The following table gives the density of states near the Fermi level and volume per atom for 9 crystals that contain tin. These values come from r2SCAN calculations carried out in the unnamed plane-wave code. The mean atomic mass follows from the formula alone and does not depend on the calculations.

```
crystal,structure,DOS within 0.2 eV of the Fermi level (states/eV per atom),volume per atom (Å³),mean atomic mass (u)
Ge5Sn,Imm2,0.01,24.7,80
Ge2Sn3,R-3m,0.14,30.5,100
AgSn2,fluorite,0.49,25.4,115
Nb2SnC,P6_3/mmc,0.41,15.9,79
Al2Sn,Pnnm,0.44,23.7,58
KLaSn2Se6,P4/mmm,0.22,29.2,89
BaSn5,P6/mmm,0.47,31.9,122
Nb3Ni3Si2GeSn,Pm,0.53,15.6,70
Si3Ge4Sn,P3m1,0.06,23.1,62
```

The highest density of states near the Fermi level in the set belongs to Nb3Ni3Si2GeSn, at 0.53 states/eV per atom, while Ge5Sn has the lowest density of states near the Fermi level, at 0.01 states/eV per atom. The density of states near the Fermi level and the mean atomic mass show no clear relation in this set. Crystals that contain germanium, 4 in number, have a mean density of states near the Fermi level of 0.18 states/eV per atom, whereas the others have one of 0.41 states/eV per atom.